### Density, mean nearest-neighbour distance and bulk modulus for a set of crystals of three elements

For 6 crystals of three elements we tabulate the density, mean nearest-neighbour distance and bulk modulus. These are computed results, obtained with BLYP+D3 using SIESTA 5.4.2.

| crystal | density (g/cm³) | mean nearest-neighbour distance (Å) | bulk modulus (GPa) |
|---|---|---|---|
| Al2InSb3 (P3m1) | 4.5 | 2.7357 | 46.1 |
| ZnCdCl4 (C2/m) | 3.8 | 2.5412 | 40.3 |
| GaInSb2 (P3m1) | 5.2 | 2.7674 | 40.0 |
| CdHgCl4 (C2/m) | 5.0 | 2.6806 | 38.5 |
| Al2InBi3 (P3m1) | 6.1 | 2.8280 | 38.4 |
| MgCdCl4 (C2/m) | 3.3 | 2.5759 | 35.3 |

The highest bulk modulus in the table belongs to Al2InSb3, at 46.1 GPa, and the lowest to MgCdCl4, at 35.3 GPa. In this table there is no clear relation between the bulk modulus and the mean nearest-neighbour distance. Averaged over the 3 crystals that contain indium, the bulk modulus is 41.5 GPa. For the remaining crystals it is 38.0 GPa.